Below you will find band gap and ionisation energy of 18 sheets that contain gallium. The numbers come from PBE+D3(BJ) calculations run in GPAW.

| crystal | form | band gap (eV) | ionisation energy (eV) |
|---|---|---|---|
| Ga3TeSe2 | 2 layers | 1.244 | 5.203 |
| Ga4TeSe2S | 2 layers | 1.367 | 5.236 |
| GaN | single layer | 1.902 | 5.320 |
| Ta2GaBiSe8 | 2 layers | 0.569 | 5.386 |
| Ga2In2TeS3 | single layer | 1.156 | 5.430 |
| Ga2In4TeSe5 | 2 layers | 0.937 | 5.459 |
| GaSe | turned 180°, Se over Ga | 1.530 | 5.495 |
| Ga3SeS2 | 3 layers | 1.544 | 5.593 |
| Ga3InSe2S2 | 2 layers | 1.578 | 5.699 |
| GaInSeS | turned 180°, Se over a hollow | 1.154 | 5.842 |
| Ga5InSe6 | single layer | 1.913 | 5.846 |
| Ga3Se2S | single layer | 2.166 | 5.968 |
| GaS | parallel, S over a hollow | 2.082 | 5.976 |
| GaAgBr4 | single layer | 1.406 | 6.024 |
| GaSBr | single layer | 1.410 | 6.329 |
| Li3AlGa2S6 | 2 layers | 2.316 | 6.813 |
| LiGaCl4 | single layer | 3.212 | 7.748 |
| AlGaCl6 | single layer | 3.913 | 7.908 |

For ionisation energy, the range runs from 5.203 eV for Ga3TeSe2 up to 7.908 eV for AlGaCl6. In most cases a higher ionisation energy goes along with a larger band gap. The trend breaks for GaInSeS and GaN. With 5.842 eV against 5.320 eV, the ionisation energy of GaInSeS is higher, while its band gap of 1.154 eV is smaller than the 1.902 eV of GaN. A further case is Ga2In4TeSe5. With 5.459 eV, it has the higher ionisation energy compared with 5.236 eV for Ga4TeSe2S, yet its band gap of 0.937 eV is smaller than the 1.367 eV found for Ga4TeSe2S. The 10 crystals that contain selenium have a mean ionisation energy of 5.573 eV, against 6.444 eV for the rest.